The formation energy and volume per atom of crystals of space group P4/mmm that contain silicon

With LDA in GPAW, the formation energy and volume per atom were calculated for 9 crystals of space group P4/mmm that contain silicon, and the table collects the results. Unlike the other columns, the mean atomic mass is fixed by the formula alone.

| crystal | mean atomic mass (u) | formation energy (eV/atom) | volume per atom (Å³) |
|---|---|---|---|
| HfTaSi2 | 103.90 | -0.332 | 17.155 |
| RuSi2 | 52.41 | -0.454 | 13.980 |
| NiSiGe | 53.14 | -0.353 | 13.793 |
| Ta2VMoSi8 | 61.12 | -0.500 | 13.455 |
| CoNi3Si8 | 38.31 | -0.526 | 12.580 |
| HfCo2Si | 81.11 | -0.559 | 12.219 |
| FeSi2 | 37.34 | -0.546 | 12.009 |
| CoNiSi2 | 43.45 | -0.470 | 10.450 |
| Sr2SiGeO6 | 37.19 | -2.893 | 10.154 |

The formation energy of HfTaSi2, -0.332 eV/atom, is the highest in the table, and that of Sr2SiGeO6, -2.893 eV/atom, is the lowest. A higher formation energy mostly goes with a larger volume per atom. The tendency does not hold for CoNiSi2 and CoNi3Si8: the formation energy of CoNiSi2 is higher (-0.470 eV/atom against -0.526 eV/atom), but its volume per atom, 10.450 Å³, is smaller than that of CoNi3Si8, 12.580 Å³.